The table lists the defect formation energy and density of states near the Fermi level of 7 point defects in crystals that contain tellurium, which I calculated with PBE+D3(BJ) in GPAW 26.7.0.

```
crystal,crystal structure,defect,defect formation energy (eV),DOS within 0.4 eV of the Fermi level (states/eV per atom)
TiMoTeS3,P3m1,"Te-on-Mo antisite, cell of 24 atoms",4.211,0.488
TaMoTeS3,P3m1,"S vacancy (site 3 of 3), cell of 23 atoms",3.568,0.591
TiTaTe4,P-3m1,"Te vacancy (next to 3 Ti), cell of 23 atoms",2.943,0.695
Pt3TeSe5,P3m1,"Se vacancy (site 1 of 5), cell of 35 atoms",1.987,0.321
HfTe2,CdI2 type,"Te vacancy, cell of 26 atoms",1.822,0.370
HfSiTe,P4/nmm,"Te-on-Si antisite, cell of 24 atoms",1.057,0.250
P4Te3,R-3m,"P-on-Te antisite (site 2 of 2), cell of 28 atoms",-0.373,0.268
```

Broadly, the defect formation energy rises with the density of states near the Fermi level across the table, though not in every case. One exception is the Te vacancy in TiTaTe4: its density of states near the Fermi level is higher than that of the Te-on-Mo antisite in TiMoTeS3 (0.695 states/eV per atom against 0.488 states/eV per atom), yet its defect formation energy is lower (2.943 eV against 4.211 eV). At the top of the range in defect formation energy is the Te-on-Mo antisite in TiMoTeS3 with 4.211 eV, at the bottom the P-on-Te antisite in P4Te3 with −0.373 eV.